## Films with (11-20) faces, calculated band gap and ionisation energy

For 12 films with (11-20) faces, the band gap and ionisation energy given below were calculated with LDA, using GPAW 26.7.0. Before these calculations, the structures had been relaxed with PBEsol.

```
crystal             crystal structure                    film  band gap (eV)  ionisation energy (eV)
ZnS(11-20)                   wurtzite                   9.5 Å           2.50                    6.34
MgZnO2(11-20)                    P3m1                   4.9 Å           2.18                    6.09
CdO(11-20)                   wurtzite                   3.6 Å           1.22                    5.98
LiInO2(11-20)                    R-3m                   9.5 Å           1.53                    5.81
CdHgTeS(11-20)                   P3m1                   4.4 Å           1.92                    5.71
GaTlAsP(11-20)                   P3m1                   4.1 Å           1.61                    5.49
B4PN3(11-20)                     P3m1                   5.4 Å           1.01                    5.24
Ga3SbAsP(11-20)                  P3m1                   6.1 Å           0.17                    5.20
GaInSbP(11-20)                    R3m                   8.5 Å           0.91                    5.08
Ga2In2Sb3As(11-20)                  –  9 Å, As at the surface           1.05                    5.00
TiSiC2(11-20)                    P3m1                   8.1 Å           0.92                    4.59
Al2TeC(11-20)                     R3m                   5.4 Å           0.15                    4.58
```

A higher ionisation energy tends to accompany a larger band gap, though not in every case. CdO(11-20) departs from this tendency: its ionisation energy is higher than that of CdHgTeS(11-20) (5.98 eV against 5.71 eV), yet its band gap is smaller (1.22 eV against 1.92 eV). Of the crystals listed, ZnS(11-20) has the largest band gap (2.50 eV) and Al2TeC(11-20) the smallest (0.15 eV).